# Calculated distance to the site's neighbours and maximum gap near the Fermi level of point defects in crystals that contain indium

The table below gives the calculated distance to the site's neighbours and maximum gap near the Fermi level of 13 point defects in crystals that contain indium, obtained with PBEsol in VASP.

| crystal | crystal structure | defect | mean distance to neighbours (Å) | max. gap near the Fermi level (eV) |
|---|---|---|---|---|
| In2S3 | Cc | 12.5% Mg | 2.4530 | 0.66 |
| InS | – | Te-doped, sheet, cell of 36 atoms | 2.7970 | 1.86 |
| Zn2Al3InO8 | Cm | Ga-doped, cell of 28 atoms | 1.9132 | 1.98 |
| Al3InN4 | Pm | 25% C | 2.0481 | 0.89 |
| MgAlInO4 | R3m | Na-doped, cell of 28 atoms | 2.1456 | 2.49 |
| ScInO3 | R3c | Ti-doped, cell of 40 atoms | 2.0337 | 2.96 |
| InTe | – | 12.5% Pb, sheet | 2.9903 | 0.47 |
| InAlSb2 | I-42d | Si-doped, cell of 32 atoms | 2.5280 | 0.57 |
| In2HgS4 | I4_1/amd | Sn-doped, cell of 28 atoms | 2.6378 | 0.22 |
| GaIn3P4 | Amm2 | 8.33% Sn | 2.5425 | 0.51 |
| Al2InSb2As | P3m1 | Si-doped, cell of 24 atoms | 2.4597 | 0.25 |
| GaInP2 | I-42d | Sn-doped, cell of 32 atoms | 2.5399 | 0.87 |
| AlInP2 | I-42d | Zn-doped, cell of 32 atoms | 2.3827 | 1.59 |

On the whole, the distance to the site's neighbours is smaller where the maximum gap near the Fermi level is larger. Compare Te-doped InS and Si-doped Al2InSb2As: 1.86 eV against 0.25 eV for the maximum gap near the Fermi level, but 2.7970 Å against 2.4597 Å for the distance to the site's neighbours, so the distance to the site's neighbours of Te-doped InS is larger despite its larger maximum gap near the Fermi level. At the top end, InTe with 12.5% Pb reaches a distance to the site's neighbours of 2.9903 Å, and at the bottom end Ga-doped Zn2Al3InO8 has 1.9132 Å.